**Computed lattice parameter a, formation energy, lattice parameter b and band gap for crystals of space group Pm that contain sulfur**

For 8 crystals of space group Pm that contain sulfur, the table gives the lattice parameter a, formation energy, lattice parameter b and band gap as calculated with PBE+D3(BJ) in Quantum ESPRESSO.

```
crystal,a (Å),formation energy (eV/atom),b (Å),band gap (eV)
Bi2Sb6Te10SeS,7.36,-0.1837,4.2486,0.00
In4Te2SeS,7.14,-0.3836,4.1350,0.30
In4Se3S,6.92,-0.5060,3.9964,0.37
Ga4Se3S,6.45,-0.5967,3.7280,0.95
Al4Se3S,6.38,-0.7164,3.6882,1.20
Bi4Se3SCl4,7.22,-0.7397,3.9990,1.69
Bi4S4ICl3,8.13,-0.7517,4.0384,1.55
Bi4SeS3Cl4,7.72,-0.7779,3.9991,1.71
```

The lattice parameter a is largest for Bi4S4ICl3 (8.13 Å) and smallest for Al4Se3S (6.38 Å). Crystals with a larger lattice parameter b tend to have a larger lattice parameter a. Compared with Bi4S4ICl3, Bi2Sb6Te10SeS has the larger lattice parameter b (4.2486 Å against 4.0384 Å), yet its lattice parameter a is smaller, at 7.36 Å against 8.13 Å. With PBE+D3(BJ), band gaps usually come out smaller than in measurements.